The 8 crystals that contain gallium in the table below were treated with MACE-MPA-0 in MACE, and their calculated formation energy, estimated Vickers hardness, elastic constant C33 and elastic constant C44 are listed.

\begin{tabular}{lrrrrr}
\hline
crystal & structure & formation energy (eV/atom) & estimated Vickers hardness (GPa) & C33 (GPa) & C44 (GPa) \\
\hline
Al2GaP2N & P3m1 & -0.5863 & 6.9 & 227.42 & 45.6 \\
Al4GaP5 & I-4m2 & -0.5924 & 6.6 & 128.67 & 60.4 \\
GaAlAs2 & R3m & -0.4207 & 5.2 & 136.96 & 29.2 \\
GaAs & wurtzite & -0.3514 & 4.8 & 140.63 & 25.8 \\
GaIn3As2N2 & P3m1 & 0.0122 & 4.7 & 134.76 & 26.8 \\
Al2Ga3Sb3As2 & R3m & -0.2362 & 4.0 & 107.10 & 23.3 \\
AlGa2Sb3 & I-4m2 & -0.1651 & 3.9 & 71.01 & 35.1 \\
Ga3In2Sb5 & R3m & -0.1283 & 3.2 & 87.51 & 18.4 \\
\hline
\end{tabular}

Crystals with a higher formation energy generally have a lower estimated Vickers hardness. The comparison of GaIn3As2N2 with AlGa2Sb3 runs counter to this trend. Although GaIn3As2N2 has the higher formation energy of the two (0.0122 eV/atom against −0.1651 eV/atom), its estimated Vickers hardness is higher (4.7 GPa against 3.9 GPa). The highest formation energy in the table is that of GaIn3As2N2 (0.0122 eV/atom), and the lowest is that of Al4GaP5 (−0.5924 eV/atom). Averaged over the 5 crystals that contain aluminium, the formation energy is −0.4001 eV/atom. For the other crystals the mean is −0.1558 eV/atom.

It should be borne in mind that some of these crystals are purely hypothetical, and calculations of this type do not reveal which of them can be made.